### Calculated lattice parameter a, minimum optical phonon frequency, lattice parameter b and minimum direct gap of crystals of space group P2/m that contain oxygen

For 8 crystals of space group P2/m that contain oxygen, the table gives the lattice parameter a, minimum optical phonon frequency, lattice parameter b and minimum direct gap as calculated with PBE in the unnamed plane-wave code.

| crystal | a (Å) | min. optical phonon at Γ (cm⁻¹) | b (Å) | minimum direct gap (eV) |
|---|---|---|---|---|
| LiLaZrTiO6 | 5.46 | -259.7 | 4.08 | 2.3 |
| KLaZrTiO6 | 5.62 | -263.9 | 4.07 | 2.5 |
| ZrHf3O8 | 4.89 | 75.6 | 3.24 | 3.8 |
| Zr3GeO8 | 4.79 | 95.6 | 3.20 | 2.3 |
| ZrTi3O8 | 4.70 | -165.0 | 3.05 | 2.0 |
| ZrGe3O8 | 4.59 | 125.0 | 3.00 | 1.2 |
| SiGe2SnO8 | 4.48 | 140.6 | 2.94 | 1.4 |
| ZrSi3O8 | 4.38 | 139.1 | 2.83 | 1.3 |

Crystals with a larger minimum direct gap tend to have a larger lattice parameter a as well, though not without exception. ZrHf3O8 and LiLaZrTiO6 depart from this pattern. The minimum direct gap is larger for ZrHf3O8 (3.8 eV) than for LiLaZrTiO6 (2.3 eV), yet the lattice parameter a of ZrHf3O8, at 4.89 Å, is smaller than the 5.46 Å found for LiLaZrTiO6. Among the crystals, 3 contain germanium. Their minimum direct gaps average 1.6 eV, those of the others 2.4 eV. Where the table shows a negative phonon frequency, the mode is imaginary, and the structure cannot be stable in this form.